**Crystals of space group Immm that contain oxygen compared by volume per atom, formation energy and band gap**

Calculated values of volume per atom, formation energy and band gap are tabulated for 10 crystals of space group Immm that contain oxygen. The method is PBEsol and the program VASP. Band gaps calculated with PBEsol are usually smaller than measured ones. Bear in mind that some of these crystals exist only on paper, and calculations like these cannot tell whether all of them can be made.

```
crystal     volume per atom (Å³)  formation energy (eV/atom)  band gap (eV)
Si6GeSnO16                 8.573                      -2.495            3.6
Sr2PdO3                   14.809                      -2.162            0.2
WSi3O8                     8.771                      -2.412            0.0
HfTi3O8                   10.847                      -3.250            2.0
SiSnC2O8                   9.114                      -1.039            0.0
WSn3O8                    12.310                      -1.771            0.0
Zr2HfTiO8                 12.036                      -3.418            2.6
MoPb3O8                   14.119                      -1.267            0.0
WGe3O8                    10.125                      -1.764            0.0
Sr3Cd2O5                  15.919                      -2.003            0.0
```

There is a general tendency for the formation energy to decrease as the band gap increases. Si6GeSnO16 and HfTi3O8 go against this: Si6GeSnO16 has the larger band gap (3.6 eV against 2.0 eV), yet its formation energy is higher (-2.495 eV/atom against -3.250 eV/atom). The series WSi3O8 -2.412 eV/atom, WGe3O8 -1.764 eV/atom, WSn3O8 -1.771 eV/atom varies one element down a group, yet the formation energy shows no steady trend. The highest formation energy belongs to SiSnC2O8 (-1.039 eV/atom) and the lowest to Zr2HfTiO8 (-3.418 eV/atom).